Crystals of space group I4_1/amd, calculated maximum zone-centre phonon frequency without LO shift and band gap

Below are the maximum zone-centre phonon frequency without LO shift and band gap of 16 crystals of space group I4_1/amd. The values come from PBE calculations done in Quantum ESPRESSO, not from measurement.

```
crystal  max. phonon at Γ, no LO shift (cm⁻¹)  band gap (eV)
ZrSnO4                                    800            2.6
YAlN2                                     629            1.2
SnSiO4                                    952            2.0
LiInO2                                    530            1.8
ZrSiO4                                    970            4.6
HfSe2                                     199            0.2
CaCrO4                                    911            2.3
YInN2                                     478            1.1
YTaO4                                     903            4.4
YPO4                                     1013            5.9
YGaN2                                     619            1.7
HfS2                                      330            0.7
Si                                        325            0.0
YVO4                                      878            2.9
HfSiO4                                    983            5.4
Cu2PbO2                                   584            0.7
```

Of all entries, YPO4 has the largest band gap (5.9 eV), while Si has the smallest (0.0 eV). In most cases, the crystal with the larger band gap also has the higher maximum zone-centre phonon frequency without LO shift. Against the tendency, the maximum zone-centre phonon frequency without LO shift of YVO4 is lower than that of SnSiO4 (878 cm⁻¹ against 952 cm⁻¹), even though YVO4 has the larger band gap (2.9 eV against 2.0 eV). The tendency also fails for LiInO2 and YAlN2. Although the band gap of LiInO2 (1.8 eV) is larger than that of YAlN2 (1.2 eV), the maximum zone-centre phonon frequency without LO shift of LiInO2 (530 cm⁻¹) is lower than that of YAlN2 (629 cm⁻¹). For YAlN2 1.2 eV, YGaN2 1.7 eV, YInN2 1.1 eV, where one element moves down a group, the band gap shows no steady trend. For the 10 entries that contain oxygen, the band gap averages 3.3 eV. The remaining entries average 0.8 eV.